**Linear thermal expansion coefficient at 300 K, maximum zone-centre phonon frequency without LO shift and elastic constant C12 of crystals that contain vanadium**

The table lists the linear thermal expansion coefficient at 300 K, maximum zone-centre phonon frequency without LO shift and elastic constant C12 of 11 crystals that contain vanadium. All values were calculated with PBEsol in Quantum ESPRESSO.

| crystal | structure | linear thermal expansion at 300 K (×10⁻⁶/K) | max. phonon at Γ, no LO shift (cm⁻¹) | C12 (GPa) |
|---|---|---|---|---|
| Ti2VC3 | I4/mmm | 6.4 | 703.59 | 187 |
| TaV2 | cubic Laves | 6.4 | 373.87 | 180 |
| VRuSi | half-Heusler | 6.5 | 291.90 | 179 |
| VMo | CsCl type | 6.1 | 301.13 | 160 |
| VH2 | fluorite | 4.9 | 1385.01 | 130 |
| VP | NiAs type | 7.5 | 426.48 | 108 |
| VZn3 | Cu3Au type | 12.2 | 280.12 | 105 |
| VAl3 | I4/mmm | 10.0 | 391.66 | 101 |
| VAs | NiAs type | 9.3 | 310.38 | 96 |
| VSe | WC type | 9.5 | 312.68 | 81 |
| VPd | P4/mmm | 9.4 | 241.47 | 72 |

VZn3 has the largest linear thermal expansion coefficient at 300 K in the table, 12.2 ×10⁻⁶/K. The smallest linear thermal expansion coefficient at 300 K belongs to VH2, with 4.9 ×10⁻⁶/K. Crystals with a higher elastic constant C12 mostly have a smaller linear thermal expansion coefficient at 300 K. VZn3 has a higher elastic constant C12 than VPd (105 GPa against 72 GPa). Yet its linear thermal expansion coefficient at 300 K is larger: 12.2 ×10⁻⁶/K against 9.4 ×10⁻⁶/K.